The table gives calculated values for 9 phosphorus vacancies in crystals that contain nitrogen. It shows the defect formation energy, outward shift of the neighbours and maximum shift of a host atom. We used r2SCAN in the unnamed code for all of them.

| crystal | crystal structure | defect | defect formation energy (eV) | mean outward shift of neighbours (Å) | max. shift of a host atom (Å) |
|---|---|---|---|---|---|
| In4SbPN2 | Cm | P vacancy, cell of 31 atoms | 0.0 | −0.285 | 0.65 |
| In4PN3 | P-43m | P vacancy, cell of 31 atoms | 1.3 | −0.224 | 0.22 |
| Ga4PN3 | P-43m | P vacancy, cell of 63 atoms | 1.9 | −0.186 | 0.19 |
| In4As2PN | R3m | P vacancy, cell of 31 atoms | 2.2 | −0.144 | 0.67 |
| Al2In5P5N2 | Imm2 | P vacancy (site 5 of 5), cell of 27 atoms | 2.3 | −0.206 | 0.36 |
| AlGa6P4N3 | R3m | P vacancy (site 1 of 4), cell of 41 atoms | 2.5 | −0.189 | 0.32 |
| Al2In2PN3 | Cm | P vacancy, cell of 31 atoms | 2.6 | −0.139 | 0.46 |
| Ga5AsP2N2 | R3m | P vacancy (site 2 of 2), cell of 39 atoms | 3.0 | −0.108 | 0.21 |
| Ga4P3N | P-4m2 | P vacancy (site 1 of 2), cell of 31 atoms | 3.4 | −0.111 | 0.11 |

The defect formation energy and the outward shift of the neighbours tend to rise together. A crystal with a higher defect formation energy usually has a larger outward shift of the neighbours too. An exception is the P vacancy in Al2In5P5N2. Its defect formation energy is higher than that of the P vacancy in Ga4PN3, at 2.3 eV against 1.9 eV. Its outward shift of the neighbours is smaller, though, at −0.206 Å against −0.186 Å. The P vacancy in AlGa6P4N3 and the P vacancy in In4As2PN do not follow the trend either. The outward shift of the neighbours of the P vacancy in AlGa6P4N3 (−0.189 Å) is smaller than the outward shift of the neighbours of the P vacancy in In4As2PN (−0.144 Å). This is even though the defect formation energy of the P vacancy in AlGa6P4N3 (2.5 eV) is higher than that of the P vacancy in In4As2PN (2.2 eV). The mean outward shift of the neighbours is −0.200 Å for the 5 crystals that contain indium. It is −0.148 Å for the other crystals.

Each defect is neutral. Its energy is for atoms taken from or given to the pure elements.